The elastic constant C44, elastic constant C11, Poisson's ratio and density of crystals that contain indium

The table below holds the elastic constant C44, elastic constant C11, Poisson's ratio and density of 10 crystals that contain indium. All values were calculated with PBEsol in the unnamed plane-wave code.

```
crystal          structure  C44 (GPa)  C11 (GPa)  Poisson's ratio  density (g/cm³)
In3Sb2P               P3m1       20.0      80.42             0.30              5.5
AlGaIn2Sb4             R3m       21.6      81.17             0.28              5.3
ScInW2O8             P-3m1       12.4      90.16             0.30              5.1
In3SbP2              I-4m2       33.5      96.87             0.30              5.2
Ga4In3As7              R3m       29.8     109.29             0.27              5.4
InCuAuSb              P3m1       44.4     126.30             0.34             10.2
InN            zinc blende       80.3     172.89             0.33              6.9
In2Ni2Au              P3m1       36.1     185.97             0.35             10.9
Sc2Ga5InN8           P-42m       91.0     217.24             0.32              5.5
Y3ScAl4In4N12         P3m1       94.8     337.94             0.29              6.3
```

- The Poisson's ratio and the density tend to increase together across the table.
- A counterexample is ScInW2O8, whose Poisson's ratio of 0.30 is higher than the 0.27 of Ga4In3As7, while its density, 5.1 g/cm³, is lower than the 5.4 g/cm³ found for Ga4In3As7.
- The density ranges from 5.1 g/cm³ for ScInW2O8 to 10.9 g/cm³ for In2Ni2Au.

Calculations of this kind do not show whether all of these crystals can be made, and some exist only on paper.